Band gaps for a set of crystals that contain niobium

Listed here are 10 crystals that contain niobium with their band gaps, calculated with HSE06 in VASP. We took the structures from earlier relaxations with LDA. The column for mean atomic mass is derived from the formula alone.

```
crystal,structure,band gap (eV),mean atomic mass (u)
Nb2Se5,Pmmn,0.0,82.95
TaNbN2,Imm2,0.8,75.47
ScNbPb2O6,Pmm2,3.4,64.83
Hf2NbIrO8,Cmm2,1.8,64.17
NbAlPb2O6,Pmm2,2.3,63.03
Ta3NbO10,Pm,4.4,56.84
K2TaNbO6,R3m,3.6,44.80
Nb2O5,Pmmn,3.4,37.97
NbAlO4,Cmmm,2.9,30.65
K2Li8TaNbO10,P1,5.7,25.80
```

The largest band gap in the table is that of K2Li8TaNbO10, 5.7 eV. The smallest is that of Nb2Se5, 0.0 eV. The band gap tends to fall as the mean atomic mass rises. Ta3NbO10 and NbAlO4 go against this tendency. The mean atomic mass of Ta3NbO10 is higher (56.84 u against 30.65 u), yet its band gap is larger (4.4 eV against 2.9 eV).